Crystals that contain phosphorus compared by volume per atom and density

Below are 18 crystals that contain phosphorus with their volume per atom and density, as calculated using SIESTA with PBE. Expect slightly larger volumes than measured from PBE, and correspondingly slightly low densities.

| crystal | structure | volume per atom (Å³) | density (g/cm³) |
|---|---|---|---|
| PSe2F | Amm2 | 28.208 | 3.060 |
| TaP | I4_1md | 15.895 | 11.070 |
| MgIn2SbP | P6_3mc | 27.358 | 4.937 |
| Li3PSe2S2 | Fmm2 | 21.845 | 2.602 |
| Ga4In4Sb5AsP2 | Fmm2 | 30.113 | 5.114 |
| TaNb3P4 | Cm | 16.036 | 7.553 |
| Ga3InP4 | R3m | 22.647 | 4.105 |
| Mg6SbAsP2 | C2/m | 24.266 | 2.768 |
| B4Sb2PN | R3m | 13.997 | 4.920 |
| Al3InAs2P2 | C2 | 23.663 | 3.575 |
| Al2GaAs2P | P3m1 | 22.984 | 3.667 |
| Ga4SbP3 | R3m | 23.392 | 4.380 |
| Al2GaP3 | P3m1 | 21.185 | 2.830 |
| Y2PCl3 | P4/mmm | 27.252 | 3.200 |
| Ag3PSe3 | R3c | 24.306 | 5.773 |
| LiLaCdP2 | Pmmm | 20.293 | 5.240 |
| Al3InP4 | I-42m | 22.326 | 2.972 |
| SrIn2SbP | P6_3mc | 31.181 | 5.006 |

No clear relation between density and volume per atom shows up in this table. In g/cm³, density is 1.6605 times the mean atomic mass in u divided by the volume per atom in Å³. For the 6 entries that contain indium, the mean volume per atom comes to 26.215 Å³. For the rest it is 21.638 Å³. Volume per atom ranges from 13.997 Å³ for B4Sb2PN up to 31.181 Å³ for SrIn2SbP. For B4Sb2PN and SrIn2SbP, density is almost identical at 4.920 g/cm³ and 5.006 g/cm³, whereas volume per atom differs clearly, at 13.997 Å³ and 31.181 Å³.